### The volume per atom, minimum direct gap, effective hole mass and density of crystals that contain nitrogen

Each of the 19 crystals that contain nitrogen in the table has its volume per atom, minimum direct gap, effective hole mass and density from a calculation with PBE, run in Quantum ESPRESSO 7.5.

```
crystal,volume per atom (Å³),minimum direct gap (eV),hole mass (mₑ),density (g/cm³)
YScAl2N4 (Pm),13.488,2.6,1.917,3.75
LaTaN2F2 (Cmc2_1),14.984,2.6,1.672,7.13
Si2GeN4 (P2_1/m),11.298,3.6,1.153,3.88
CaCN2 (R-3m),14.783,4.4,0.877,2.25
Sc3AlGa2N6 (Cm),12.742,2.4,0.797,4.18
BN (zinc blende),5.951,8.8,0.523,3.46
YAl4N5 (Immm),9.915,1.9,0.447,4.47
Zr2SN2 (P-3m1),14.744,1.6,0.436,5.46
B4PN3 (P-43m),7.392,1.7,0.425,3.26
YScAlN3 (I4mm),12.007,0.6,0.410,4.68
Sc2AlN3 (Immm),10.574,1.7,0.395,4.16
YSc2AlN4 (P2/m),11.716,0.3,0.339,4.64
YSc2GaN4 (P4/mmm),12.104,0.3,0.335,5.22
B4PN3 (Cm),7.346,1.0,0.324,3.28
Ga3InN4 (Pm),12.755,0.8,0.301,6.18
YSc2GaN4 (I-4m2),12.096,0.7,0.292,5.23
AlIn2BN4 (I-42m),11.544,0.8,0.286,5.82
B4P3N (P-43m),10.213,0.6,0.280,3.05
Ca3BiN (Pm-3m),23.658,0.4,0.117,4.82
```

The minimum direct gap and the effective hole mass tend to rise together: a larger minimum direct gap usually comes with a larger effective hole mass. Compare AlIn2BN4 with YSc2AlN4: a larger minimum direct gap for AlIn2BN4 (0.8 eV against 0.3 eV) comes with a smaller effective hole mass (0.286 mₑ against 0.339 mₑ). YScAl2N4 has the largest effective hole mass in the table, 1.917 mₑ, and Ca3BiN has the smallest, at 0.117 mₑ.